**Calculated density, maximum atomic spin moment and mean nearest-neighbour distance of crystals of space group P-6m2**

For 10 crystals of space group P-6m2, the density, maximum atomic spin moment and mean nearest-neighbour distance were calculated with PBEsol using VASP. The results are given in the table below.

```
crystal      density (g/cm³)  max. spin moment of an atom (μB)  mean nearest-neighbour distance (Å)
VPt4Ge                16.898                             0.827                               2.5490
Nd2GaAu2Bi            11.108                             3.178                               2.8794
Fe6PbBi               10.661                             2.445                               2.5136
Fe3GePb2              10.457                             2.058                               2.5270
Fe12SnPbBi2           10.255                             2.415                               2.5127
ZrCo6NiGe5             8.839                             0.179                               2.4160
In2CuGeO6              6.552                             0.603                               1.9491
MnIn2FeO6              6.201                             3.889                               1.9916
MnZnSe2                5.119                             4.279                               2.4949
MgNiO2                 4.576                             0.376                               1.9828
```

When the crystals were compared pairwise, the one with the larger mean nearest-neighbour distance usually also had the higher density. Compared with In2CuGeO6, MnZnSe2 had a larger mean nearest-neighbour distance (2.4949 Å against 1.9491 Å) but a lower density (5.119 g/cm³ against 6.552 g/cm³), contrary to the trend. The crystals VPt4Ge and Fe6PbBi had nearly the same mean nearest-neighbour distance (2.5490 Å and 2.5136 Å) but clearly different values of density (16.898 g/cm³ and 10.661 g/cm³). The mean nearest-neighbour distance was largest for Nd2GaAu2Bi (2.8794 Å) and smallest for In2CuGeO6 (1.9491 Å). Calculations of this kind do not show whether all of these crystals can be made, and some of them exist only on paper.